## Crystals that contain vanadium: minimum optical phonon frequency, volume per atom, bulk modulus and formation energy

MACE 0.3.16 calculations with MACE-MPA-0 give the minimum optical phonon frequency, volume per atom, bulk modulus and formation energy listed here for 10 crystals that contain vanadium.

| crystal | structure | min. optical phonon at Γ (cm⁻¹) | volume per atom (Å³) | bulk modulus (GPa) | formation energy (eV/atom) |
|---|---|---|---|---|---|
| VSi2B | R3m | 167.55 | 11.87 | 147 | 0.02 |
| VWSi4 | C2/m | 163.93 | 13.18 | 239 | -0.39 |
| ZrTiV4Si12 | P2 | 152.24 | 13.47 | 180 | -0.47 |
| Ti2VSi4Ge2 | C222 | 139.23 | 14.21 | 157 | -0.46 |
| VMoB2 | I4_1md | 133.79 | 9.70 | 291 | -0.68 |
| ZrVSi4 | P2 | 128.69 | 14.53 | 164 | -0.43 |
| Zr3V2N5 | Immm | 106.77 | 11.07 | 223 | -1.39 |
| Hf2V3N5 | R-3m | 80.77 | 9.93 | 253 | -1.34 |
| Hf2VN3 | P-3m1 | 62.23 | 10.72 | 264 | -1.54 |
| NbVN2 | P321 | -99.61 | 10.53 | 275 | -0.84 |

The bulk modulus and the volume per atom tend to move in opposite directions: a higher bulk modulus mostly comes with a smaller volume per atom. Compare ZrTiV4Si12 and VSi2B: the bulk modulus is higher for ZrTiV4Si12 (180 GPa, against 147 GPa), but the volume per atom is larger (13.47 Å³, against 11.87 Å³). Of all crystals here, VMoB2 has the highest bulk modulus and VSi2B the lowest. 5 crystals here contain silicon. Their bulk modulus averages 177 GPa, against 261 GPa for the others. The table lists imaginary phonon frequencies as negative numbers. Any negative value shows that this form of the structure is not stable.